# Point defects in crystals that contain tellurium and their calculated maximum atomic spin moment and gap between filled and empty levels

For 7 point defects in crystals that contain tellurium, the maximum atomic spin moment and gap between filled and empty levels given here were obtained from PBE calculations carried out with VASP.

```
crystal   crystal structure                                          defect  max. spin moment of an atom (μB)  gap between filled and empty levels (eV)
Rb4TeS                 R-3m      Rb vacancy (4-fold site), cell of 23 atoms                             0.115                                      0.00
K5Te3                  I4/m       K vacancy (6-fold site), cell of 31 atoms                             0.116                                      0.00
GaTe                      –      Ga-on-Te antisite, sheet, cell of 36 atoms                             0.137                                      0.00
CsCaYTe3               Cmcm                      Bi-doped, cell of 36 atoms                             0.320                                      0.17
CsKTeCl6              F-43m                    Cl vacancy, cell of 35 atoms                             0.359                                      0.60
PtTe2                     –               Ta-doped, sheet, cell of 36 atoms                             0.391                                      0.08
ZnCdTe2                P3m1  25% Mn, +2% biaxial strain in the (0001) plane                             4.245                                      0.62
```

There is a general tendency for the gap between filled and empty levels to be larger in crystals whose maximum atomic spin moment is larger. The tendency does not hold for every pair. Ta-doped PtTe2 has the larger maximum atomic spin moment (0.391 μB against 0.320 μB for Bi-doped CsCaYTe3), yet its gap between filled and empty levels of 0.08 eV is smaller than that of Bi-doped CsCaYTe3, at 0.17 eV.